**The mean nearest-neighbour distance and elastic constant C44 of crystals of space group P4/nbm**

Using MACE 0.3.16 at the MACE-MPA-0 level, we obtain the mean nearest-neighbour distance and elastic constant C44 for 9 crystals of space group P4/nbm. The table below summarizes them.

| crystal | mean nearest-neighbour distance (Å) | C44 (GPa) |
|---|---|---|
| GeCO4 | 1.539 | 64.6 |
| SnCO4 | 1.564 | 85.4 |
| CsErS4 | 2.492 | 14.4 |
| LaSi6 | 2.582 | 18.8 |
| PtGe4 | 2.639 | 22.9 |
| LaAl6 | 2.698 | 25.5 |
| CsErSe4 | 2.747 | 10.9 |
| NiBi4 | 2.877 | 3.3 |
| LaIn6 | 2.994 | 10.9 |

The elastic constant C44 and the mean nearest-neighbour distance largely run against each other: where the elastic constant C44 is higher, the mean nearest-neighbour distance is usually smaller. LaAl6 and CsErS4 depart from the trend. With an elastic constant C44 of 25.5 GPa, LaAl6 exceeds CsErS4 (14.4 GPa), yet the mean nearest-neighbour distance of LaAl6, 2.698 Å, is larger than that of CsErS4, 2.492 Å. The mean nearest-neighbour distance spans a range from 1.539 Å for GeCO4 to 2.994 Å for LaIn6.